## Results for crystals of space group Pnnm: band gaps

Quantum ESPRESSO 7.5 calculations at the LDA level provide the band gaps listed here for 10 crystals of space group Pnnm. All calculations start from structures relaxed with r2SCAN. The mean atomic mass is not a calculated result but follows from the formula. Calculations at the LDA level usually give band gaps smaller than those measured.

```
crystal  band gap (eV)  mean atomic mass (u)
CaI2              3.31                 97.96
Mg2C3             1.59                 16.93
AlSe              1.48                 52.98
GaSe              0.90                 74.35
Cs2O              0.79                 93.94
InSe              0.76                 96.90
FeS2              0.74                 39.99
PtO2              0.51                 75.69
FeSe2             0.23                 71.26
NiSb2             0.00                100.74
```

For this set of crystals, band gap and mean atomic mass vary without any clear connection.